# Calculated effective electron mass and band gap of crystals of space group P-3m1 that contain oxygen

This table gives calculated effective electron mass and band gap for 11 crystals of space group P-3m1 that contain oxygen. The calculations used PBE and were run in CP2K. No calculation is involved in the mean atomic mass, which is obtained from the formula of each crystal. From calculations alone, it cannot be told whether all of these crystals can be made, and a number of them exist only on paper.

```
crystal     electron mass (mₑ)  mean atomic mass (u)  band gap (eV)
TlAu3O2                   0.44                 137.9            0.7
YGa2InO6                  0.28                  43.9            1.6
ScGa2InO6                 0.28                  39.5            1.8
Ba3ZrTi2O9                0.61                  49.5            2.0
HfTi2Pb3O9                0.68                  69.3            2.1
HfSnO4                    0.45                  60.2            2.1
Ta2Pb4O9                  0.51                  89.0            2.4
Al2GaInO6                 0.28                  33.5            2.5
La2SO2                    0.76                  68.4            3.0
Cs3ScV2O8                 1.24                  48.1            3.0
HfTiO4                    1.20                  48.4            3.4
```

Of the crystals listed, HfTiO4 has the largest band gap, at 3.4 eV, and TlAu3O2 has the smallest, at 0.7 eV. Across the table, the effective electron mass is usually larger where the band gap is larger. The tendency does not hold for Al2GaInO6 and Ba3ZrTi2O9: Al2GaInO6 has the larger band gap of the two, 2.5 eV against 2.0 eV, but its effective electron mass, 0.28 mₑ, is smaller than that of Ba3ZrTi2O9, 0.61 mₑ. ScGa2InO6 likewise departs from the trend. Its band gap (1.8 eV) is larger than that of TlAu3O2 (0.7 eV), while its effective electron mass, at 0.28 mₑ, is smaller than the 0.44 mₑ of TlAu3O2.